Calculated effective hole mass and minimum direct gap of crystals that contain selenium

Using VASP at the PBEsol level, we calculated the effective hole mass and minimum direct gap of 10 crystals that contain selenium. The table summarizes the results.

```
crystal        structure  hole mass (mₑ)  minimum direct gap (eV)
Mg3Pb2SeS4          Imm2            1.28                    1.254
Ti3SnSe8             P-4            1.23                    0.950
Li2HfPbSe4          Pmm2            0.46                    0.589
Ba4Y2ScGaSe10         Cm            0.43                    1.019
Mg2ZnHgSe4            Cm            0.36                    0.926
K2Ag2TeSe           P4mm            0.28                    0.505
AgBiTeSe             R3m            0.25                    0.894
Zn6Te2Se3S          P3m1            0.24                    0.371
Zn8Te7Se            Pmm2            0.20                    0.998
MgPb2Se2S         Cmc2_1            0.20                    1.008
```

Across these crystals, the effective hole mass does not follow the minimum direct gap in any evident way. Crystals that contain magnesium, 3 in number, average 1.063 eV in minimum direct gap, while the rest average 0.761 eV. Among these crystals, the minimum direct gap of Mg3Pb2SeS4 is largest, at 1.254 eV. That of Zn6Te2Se3S is smallest, at 0.371 eV.